**Calculated distance to the site's neighbours and maximum gap near the Fermi level across yttrium-doped crystals**

We compute the distance to the site's neighbours and maximum gap near the Fermi level of 13 yttrium-doped crystals with r2SCAN, using VASP, and collect the results in the table.

```
crystal     crystal structure                            defect  mean distance to neighbours (Å)  max. gap near the Fermi level (eV)
La2O3                    Ia-3         Y-doped, cell of 40 atoms                            2.325                                3.82
Zr3TiO8                 I-42m         Y-doped, cell of 24 atoms                            2.249                                3.66
Zn3CdO4                    Pm         Y-doped, cell of 32 atoms                            2.139                                0.89
KLaO2                    R-3m         Y-doped, cell of 28 atoms                            2.334                                4.26
InCl3                       –  Y-doped, sheet, cell of 32 atoms                            2.646                                4.60
CaH2                     Pnma         Y-doped, cell of 24 atoms                            2.287                                3.34
KLaSiS4                P2_1/m         Y-doped, cell of 28 atoms                            2.809                                3.07
Hf3N4                   I-43d         Y-doped, cell of 28 atoms                            2.406                                1.47
BaSrHfTiO6              F-43m         Y-doped, cell of 40 atoms                            2.738                                3.14
HfSiO4                   Cmmm         Y-doped, cell of 24 atoms                            2.185                                2.75
La2Ti2SiO9               C2/m         Y-doped, cell of 28 atoms                            2.423                                3.12
CaLa2S4                 I-42d         Y-doped, cell of 28 atoms                            2.945                                2.46
LiZrAlPd                F-43m         Y-doped, cell of 32 atoms                            2.816                                0.88
```

Across the table, the distance to the site's neighbours gives no clear guide to the maximum gap near the Fermi level.